### Table of crystals that contain gallium with their computed density and mean nearest-neighbour distance

What you see in the table are the density and mean nearest-neighbour distance of 8 crystals that contain gallium, calculated with PBEsol using VASP 6.6.1. Unlike the other columns, the mean atomic mass is fixed by the formula alone.

```json
[
  {"crystal": "GaHg2 (P-62m)", "mean atomic mass (u)": 157.0, "density (g/cm³)": 11.9, "mean nearest-neighbour distance (Å)": 2.97},
  {"crystal": "La2Al3Ga3Pd2Pt2 (P-3m1)", "mean atomic mass (u)": 97.6, "density (g/cm³)": 9.0, "mean nearest-neighbour distance (Å)": 2.69},
  {"crystal": "GaIn2Te3 (C2/m)", "mean atomic mass (u)": 113.7, "density (g/cm³)": 6.8, "mean nearest-neighbour distance (Å)": 2.99},
  {"crystal": "GaAgTe2 (P-4m2)", "mean atomic mass (u)": 108.2, "density (g/cm³)": 6.0, "mean nearest-neighbour distance (Å)": 2.68},
  {"crystal": "GaInAs2 (I-42d)", "mean atomic mass (u)": 83.6, "density (g/cm³)": 5.5, "mean nearest-neighbour distance (Å)": 2.50},
  {"crystal": "GaAlN2 (Cmmm)", "mean atomic mass (u)": 31.2, "density (g/cm³)": 4.5, "mean nearest-neighbour distance (Å)": 1.89},
  {"crystal": "KGaTe2 (I-42d)", "mean atomic mass (u)": 91.0, "density (g/cm³)": 4.3, "mean nearest-neighbour distance (Å)": 2.83},
  {"crystal": "Sr4AlGa3Si4H4 (P3m1)", "mean atomic mass (u)": 43.9, "density (g/cm³)": 4.0, "mean nearest-neighbour distance (Å)": 2.10}
]
```

In general, a higher mean atomic mass comes with a larger mean nearest-neighbour distance in this table, with some exceptions. GaAgTe2 and KGaTe2 go against the trend. GaAgTe2 has the higher mean atomic mass of the two (108.2 u versus 91.0 u), but its mean nearest-neighbour distance of 2.68 Å is smaller than the 2.83 Å we get for KGaTe2. The mean nearest-neighbour distance spans from 1.89 Å for GaAlN2 up to 2.99 Å for GaIn2Te3.